## Calculated outward shift of the neighbours, defect formation energy and maximum shift of a host atom of point defects in crystals that contain selenium

This table holds the outward shift of the neighbours, defect formation energy and maximum shift of a host atom for 6 point defects in crystals that contain selenium. None of it is measured: the numbers were computed with rVV10, using the unnamed plane-wave code.

\begin{tabular}{lrrrrr}
\hline
crystal & crystal structure & defect & mean outward shift of neighbours (Å) & defect formation energy (eV) & max. shift of a host atom (Å) \\
\hline
SnPbTeSe2 & R3m & Pb vacancy, cell of 34 atoms & 0.72 & 2.1 & 0.79 \\
Hf5Te3Se7 & P3m1 & Te vacancy (site 1 of 3), cell of 44 atoms & 0.26 & 2.6 & 0.29 \\
WMoTe2Se2 & P-6m2 & Se-on-W antisite, cell of 24 atoms & 0.12 & 3.6 & 0.19 \\
PdSe2 & Pbca & Se-on-Pd antisite, cell of 24 atoms & 0.15 & 2.2 & 0.16 \\
Ta2Sn3Se10 & C2/m & Se-on-Sn antisite (site 2 of 2), cell of 30 atoms & -0.03 & 1.4 & 0.06 \\
TaSn2Se4S2 & P3m1 & Se-on-S antisite (next to 3 Sn), cell of 36 atoms & 0.02 & 0.3 & 0.05 \\
\hline
\end{tabular}

Of all the entries, the Pb vacancy in SnPbTeSe2 has the largest maximum shift of a host atom, at 0.79 Å, and the Se-on-S antisite in TaSn2Se4S2 has the smallest, at 0.05 Å. On the whole, the outward shift of the neighbours goes up as the maximum shift of a host atom goes up. Expect some exceptions.

Take the Se-on-W antisite in WMoTe2Se2 (maximum shift of a host atom 0.19 Å, outward shift of the neighbours 0.12 Å) and the Se-on-Pd antisite in PdSe2 (maximum shift of a host atom 0.16 Å, outward shift of the neighbours 0.15 Å). The first has the larger maximum shift of a host atom, but its outward shift of the neighbours is smaller, which goes against the trend. Averaged over the 3 crystals that contain tellurium, the maximum shift of a host atom is 0.42 Å, compared with 0.09 Å for the remaining ones. Keep in mind that the defects are neutral and that their energies assume atoms are exchanged with the pure elements.